### Density and volume per atom of crystals that contain niobium

We calculated the density and volume per atom for 10 crystals that contain niobium, using PBE in VASP 6.6.1, and collected the results in the table that follows. Keep in mind that the mean atomic mass is fixed by the formula and isn't calculated.

```
crystal  structure  mean atomic mass (u)  density (g/cm³)  volume per atom (Å³)
NbI       P6_3/mmc                   110             6.47                  28.2
YNb2        I4/mmm                    92             6.80                  22.4
Nb8H         I-4m2                    83             8.17                  16.8
LaNbO         P4mm                    83             7.88                  17.4
Nb2N         P-3m1                    67             8.03                  13.8
NbP             C2                    62             6.43                  16.0
Na2Nb2O     I4/mmm                    50             4.25                  19.4
NbAl2       I4/mcm                    49             4.19                  19.4
Nb2SiO3       P4mm                    44             5.87                  12.3
NbAl2F3       R-3m                    34             4.17                  13.5
```

Of all the crystals here, the volume per atom is largest for NbI (28.2 Å³) and smallest for Nb2SiO3 (12.3 Å³). Looking across the table, a higher mean atomic mass tends to come with a larger volume per atom. The tendency does not hold for every pair. Nb2N has the higher mean atomic mass (67 u against 49 u for NbAl2), yet its volume per atom of 13.8 Å³ is smaller than that of NbAl2, at 19.4 Å³.

PBE usually gives volumes slightly larger than measured, and so densities that are slightly too low.